# Films that contain hafnium: density of states near the Fermi level and work function

The table lists 12 films that contain hafnium. For each one it gives the density of states near the Fermi level and work function. All values were calculated with PBE in the unnamed code.

| crystal | crystal structure | film | DOS within 0.2 eV of the Fermi level (states/eV per atom) | work function (eV) |
|---|---|---|---|---|
| HfTiCN(11-20) | R3m | 7.9 Å | 0.29 | 3.293 |
| HfTa2C3(001) | Immm | 14.4 Å | 0.29 | 4.194 |
| ZrHfCrN3(110) | I4mm | 6.7 Å | 0.31 | 2.640 |
| HfTa2Mo2C5(110) | C2/m | 11.9 Å | 0.36 | 4.018 |
| HfTi3CN3(11-20) | R3m | 4.6 Å | 0.43 | 3.400 |
| HfNbCN(11-20) | R3m | 6.4 Å | 0.47 | 3.595 |
| Hf3Ti2N5(100) | C2/m | 4.5 Å | 0.52 | 4.216 |
| ZrHfSi2(100) | P2_1/m | 10.6 Å | 0.53 | 3.597 |
| HfVN2(11-20) | P-6m2 | 8.9 Å | 0.57 | 3.834 |
| HfAl(11-20) | WC type | 10.7 Å | 0.64 | 3.305 |
| ZrHf2NbSi4(010) | – | 11 Å, Nb at the surface | 0.67 | 4.266 |
| HfTiSi2(110) | P2_1/m | 9.0 Å | 0.73 | 3.360 |

Work function and density of states near the Fermi level seem unrelated in this set of crystals. Neither follows the other in a clear way. ZrHfCrN3(110) has the smallest work function of all entries. ZrHf2NbSi4(010) has the largest work function.